We report calculated shear modulus, density, bulk modulus and Poisson's ratio for 6 crystals that contain barium. Calculations used r2SCAN in GPAW.

| crystal | structure | shear modulus (GPa) | density (g/cm³) | bulk modulus (GPa) | Poisson's ratio |
|---|---|---|---|---|---|
| BaTe | rock salt | 18.1 | 4.96 | 30.48 | 0.2525 |
| BaSrPb4 | P2/m | 17.2 | 7.97 | 33.54 | 0.2813 |
| BaGaGeH | P3m1 | 38.8 | 5.43 | 49.06 | 0.1868 |
| BaCd2As2 | P-3m1 | 29.8 | 6.13 | 50.75 | 0.2546 |
| BaAg2S2 | P-3m1 | 20.2 | 5.71 | 56.04 | 0.3394 |
| BaPt2 | cubic Laves | 40.5 | 13.54 | 112.66 | 0.3394 |

A higher density is mostly accompanied by a higher Poisson's ratio. For BaSrPb4 and BaAg2S2 the trend does not hold: BaSrPb4 has the higher density (7.97 g/cm³, 5.71 g/cm³ for BaAg2S2), and its Poisson's ratio of 0.2813 is lower than the 0.3394 of BaAg2S2. The density ranges from 4.96 g/cm³ for BaTe to 13.54 g/cm³ for BaPt2.